Values of mean nearest-neighbour distance, formation energy and effective hole mass across crystals that contain arsenic

Below are calculated mean nearest-neighbour distance, formation energy and effective hole mass for 9 crystals that contain arsenic. The method throughout is MS0, and the code is VASP 6.6.1.

| crystal | structure | mean nearest-neighbour distance (Å) | formation energy (eV/atom) | hole mass (mₑ) |
|---|---|---|---|---|
| In7As3P4 | R3m | 2.585 | −0.248 | 0.093 |
| Ga3SbAsP | Imm2 | 2.468 | −0.265 | 0.107 |
| In3AsP2 | Imm2 | 2.576 | −0.249 | 0.118 |
| B3SbAsP | Imm2 | 2.069 | −0.011 | 0.261 |
| Al3SbAsP | Imm2 | 2.476 | −0.518 | 0.291 |
| TiIrAs | half-Heusler | 2.547 | −0.927 | 0.375 |
| Al3AsP2 | Imm2 | 2.387 | −0.753 | 0.380 |
| Al2AgAsSe2 | I-4m2 | 2.471 | −0.643 | 0.421 |
| Sc2AgAsSe2 | I-4m2 | 2.615 | −1.021 | 0.930 |

Where the formation energy is higher, the effective hole mass is usually smaller. An exception to watch for is B3SbAsP. Its formation energy of −0.011 eV/atom is above the −0.265 eV/atom of Ga3SbAsP, and still its effective hole mass (0.261 mₑ) is larger than that of Ga3SbAsP (0.107 mₑ). Al2AgAsSe2 and TiIrAs are another exception: Al2AgAsSe2 has the higher formation energy (−0.643 eV/atom against −0.927 eV/atom), yet its effective hole mass is larger (0.421 mₑ against 0.375 mₑ).